**Band gap, electron affinity and ionisation energy across a set of films that contain germanium**

This section looks at 10 films that contain germanium. For each of them, the band gap, electron affinity and ionisation energy were calculated with rev-vdW-DF2, using CP2K 2026.2. For the relaxation of the crystal structures, PBEsol was used, a different method from the one behind these values.

| crystal | crystal structure | film | band gap (eV) | electron affinity (eV) | ionisation energy (eV) |
|---|---|---|---|---|---|
| SiGe3(10-10) | P6_3mc | 13.7 Å, H-capped | 0.62 | 3.420 | 4.04 |
| SiGe3Sn2(11-20) | P3m1 | 8.4 Å, H-capped | 0.97 | 3.720 | 4.69 |
| SiGe(100) | Iba2 | 6.8 Å, H-capped | 0.61 | 3.788 | 4.39 |
| GeSnSb2Te3Se2(010) | Cm | 5.9 Å | 0.76 | 3.809 | 4.57 |
| GeSn(10-10) | P-3m1 | 3.7 Å, H-capped | 0.42 | 3.823 | 4.25 |
| Ge4SnTe5(010) | Cm | 4.2 Å | 0.42 | 3.992 | 4.41 |
| GeSnTe2(010) | Cm | 8.6 Å | 0.52 | 4.037 | 4.56 |
| Cu2GeTe3(100) | Imm2 | 4.3 Å | 0.47 | 4.085 | 4.56 |
| Ge5C3(010) | Cm | 5.0 Å | 0.66 | 4.226 | 4.88 |
| GeS2(110) | I-42d | 7.9 Å | 1.88 | 4.454 | 6.33 |

On the whole, the band gap tends to be larger where the ionisation energy is higher. Ge4SnTe5(010) departs from this tendency: its ionisation energy is higher than that of SiGe3(10-10) (4.41 eV against 4.04 eV), yet its band gap is smaller (0.42 eV against 0.62 eV). Another case that does not fit is the comparison of Cu2GeTe3(100) with SiGe(100). Here Cu2GeTe3(100) reaches a higher ionisation energy of 4.56 eV, compared with 4.39 eV for SiGe(100), and yet its band gap of 0.47 eV is smaller than the 0.61 eV of SiGe(100).